### The mean nearest-neighbour distance and formation energy of crystals that contain strontium

The table brings together 8 crystals that contain strontium and their mean nearest-neighbour distance and formation energy, every figure the result of a calculation with SevenNet-l3i5, run in SevenNet 0.13.0.

| crystal | structure | mean nearest-neighbour distance (Å) | formation energy (eV/atom) |
|---|---|---|---|
| SrFePb2S6 | I-42m | 2.508 | −0.2341 |
| Sr2Ni3CuAs4 | C222 | 2.554 | −0.6364 |
| SrZrAg2Te4 | Cmm2 | 2.839 | −0.7345 |
| Sr2HfMoN4 | C2/m | 2.300 | −0.9616 |
| SrTi2SnO6 | P4mm | 1.992 | −2.6830 |
| SrEuTi2O6 | Fm-3m | 2.133 | −3.1449 |
| BaSrScTaO6 | F-43m | 2.200 | −3.1842 |
| Sr2ZrHfO6 | Pmma | 2.182 | −3.3177 |

The formation energy and the mean nearest-neighbour distance move together for most of these crystals, a higher formation energy generally coming with a larger mean nearest-neighbour distance. One pair that breaks the pattern is SrFePb2S6 and SrZrAg2Te4. Although SrFePb2S6 has a higher formation energy (−0.2341 eV/atom, compared with −0.7345 eV/atom for SrZrAg2Te4), its mean nearest-neighbour distance is smaller (2.508 Å, compared with 2.839 Å).

SrTi2SnO6 and BaSrScTaO6 break the pattern too: SrTi2SnO6 has the higher formation energy (−2.6830 eV/atom against −3.1842 eV/atom), yet its mean nearest-neighbour distance, at 1.992 Å, is smaller than that of BaSrScTaO6 (2.200 Å). The 4 crystals that contain oxygen have a mean formation energy of −3.0824 eV/atom, against −0.6417 eV/atom for the rest. SrFePb2S6 has the highest formation energy in the table, −0.2341 eV/atom, and Sr2ZrHfO6 the lowest formation energy, −3.3177 eV/atom.